# Crystals that contain platinum: elastic constant C44, maximum zone-centre phonon frequency without LO shift, volume per atom and Young's modulus

We ran PBE calculations in GPAW 26.7.0 on 16 crystals that contain platinum, and the table shows the resulting elastic constant C44, maximum zone-centre phonon frequency without LO shift, volume per atom and Young's modulus. Measured volumes are usually slightly smaller than those from PBE, so the calculated densities tend to be slightly too low.

```
crystal         structure  C44 (GPa)  max. phonon at Γ, no LO shift (cm⁻¹)  volume per atom (Å³)  Young's modulus (GPa)
LiGa2Pt           Heusler         61                                   335                 14.79                     89
Ti3Pt3SiGe2         I-4m2         83                                   321                 17.63                    164
Al2CoPt           Heusler        104                                   317                 13.38                    200
TiPtSi       half-Heusler         89                                   283                 17.13                    179
Fe3Pt          Cu3Au type         61                                   274                 13.14                     77
PtAs2                Pa-3         65                                   271                 18.56                    204
Mg2Pt        antifluorite         23                                   268                 20.64                     68
NiPt2            fluorite         39                                   258                 15.98                     50
HfPtSi       half-Heusler         80                                   252                 18.99                    171
Ni3Pt          Cu3Au type        123                                   248                 12.20                    242
ScPt3          Cu3Au type        114                                   219                 16.06                    239
MnPt3          Cu3Au type        109                                   199                 15.14                    234
FePt3          Cu3Au type        100                                   181                 14.96                    216
InPt3          Cu3Au type         81                                   173                 16.57                    170
Pt3Sn          Cu3Au type         68                                   164                 16.71                    163
Hg2Pt        antifluorite         12                                   104                 23.09                     34
```

There is a general tendency for the elastic constant C44 to be higher in crystals whose Young's modulus is higher, with some exceptions. PtAs2 and Ti3Pt3SiGe2 break the pattern: PtAs2 has the higher Young's modulus of the two (204 GPa versus 164 GPa), and still its elastic constant C44 (65 GPa) is lower than that of Ti3Pt3SiGe2 (83 GPa). The highest Young's modulus in the table belongs to Ni3Pt (242 GPa), and the lowest to Hg2Pt (34 GPa).